Crystals with the rock-salt structure that contain antimony and their Fermi velocity and volume per atom

The table below lists the Fermi velocity and volume per atom of 6 crystals with the rock-salt structure that contain antimony, as calculated with PBEsol in the unnamed code.

| crystal | mean Fermi velocity (×10⁵ m/s) | volume per atom (Å³) |
|---|---|---|
| LaSb | 5.075 | 33.58 |
| SnSb | 13.604 | 28.20 |
| NaSb | 5.238 | 29.12 |
| GaSb | 11.740 | 23.13 |
| ThSb | 6.032 | 31.17 |
| InSb | 10.083 | 27.49 |

Of all the entries, LaSb shows the largest volume per atom (33.58 Å³) and GaSb the smallest (23.13 Å³). A larger volume per atom is usually accompanied by a lower Fermi velocity in this table. Not every pair follows the trend. SnSb, whose volume per atom is larger than that of GaSb (28.20 Å³ versus 23.13 Å³), has a Fermi velocity of 13.604 ×10⁵ m/s, which is higher than the 11.740 ×10⁵ m/s found for GaSb.